Here are degree of spin polarisation near the Fermi level, formation energy and maximum atomic spin moment for 6 crystals that contain nitrogen. The calculations used PBEsol and were carried out in the unnamed code.

| crystal | structure | degree of spin polarisation (%) | formation energy (eV/atom) | max. spin moment of an atom (μB) |
|---|---|---|---|---|
| MnAg2N2 | P-3m1 | 35.50 | 0.279 | 2.2 |
| ZrCrCN | P3m1 | 60.99 | −0.425 | 1.4 |
| ZrCr2N3 | I4/mmm | 39.48 | −0.900 | 2.1 |
| Hf3VN4 | Pmmm | 15.36 | −1.656 | 1.0 |
| TiCrN2 | R-3m | 36.30 | −1.236 | 1.9 |
| ZrHfV2N4 | Cmmm | 36.00 | −1.413 | 0.7 |

Crystals with a higher formation energy mostly have a larger maximum atomic spin moment as well. Compare ZrCrCN with ZrCr2N3. The formation energy of ZrCrCN, −0.425 eV/atom, is higher than the −0.900 eV/atom of ZrCr2N3. The maximum atomic spin moment of ZrCrCN, 1.4 μB, is smaller than the 2.1 μB of ZrCr2N3. This goes against the tendency. The formation energy ranges from −1.656 eV/atom for Hf3VN4 to 0.279 eV/atom for MnAg2N2.